For 14 crystals that contain tantalum, the volumes per atom were calculated in VASP 6.6.1 with LDA. The results are tabulated here. Unlike the other columns, the mean atomic mass follows directly from the formula.

| crystal | mean atomic mass (u) | volume per atom (Å³) |
|---|---|---|
| TaN (P-62m) | 97 | 11.04 |
| TaSi2 (P6_222) | 79 | 14.09 |
| TaO2 (P4_2/mnm) | 71 | 11.45 |
| TaCuN2 (R-3m) | 68 | 11.98 |
| TaO3 (ReO3 type) | 57 | 14.83 |
| KTaO3 (cubic perovskite) | 54 | 12.41 |
| TaV (Cmmm) | 116 | 15.07 |
| TaSi2 (P6_422) | 79 | 14.09 |
| TaVH4 (R-3m) | 39 | 6.74 |
| TaW (Cmmm) | 182 | 16.22 |
| Ta4N5 (I4/m) | 88 | 10.86 |
| TaSe2 (CdI2 type) | 113 | 20.47 |
| Ta2Si (I4/mcm) | 130 | 15.55 |
| TaP (I4_1md) | 106 | 15.22 |

For TaSe2 the volume per atom is 20.47 Å³, the largest volume per atom listed. For TaVH4 it is 6.74 Å³, the smallest volume per atom listed. A larger volume per atom mostly goes with a higher mean atomic mass in this table. One case against the trend: for TaO3 the volume per atom is 14.83 Å³ and the mean atomic mass is 57 u, for TaN the volume per atom is 11.04 Å³ and the mean atomic mass is 97 u. The larger volume per atom here comes with the lower mean atomic mass. The same holds for KTaO3 against Ta4N5: volume per atom 12.41 Å³ against 10.86 Å³, hence larger for KTaO3, while the mean atomic mass of KTaO3 (54 u) is lower than the 88 u of Ta4N5.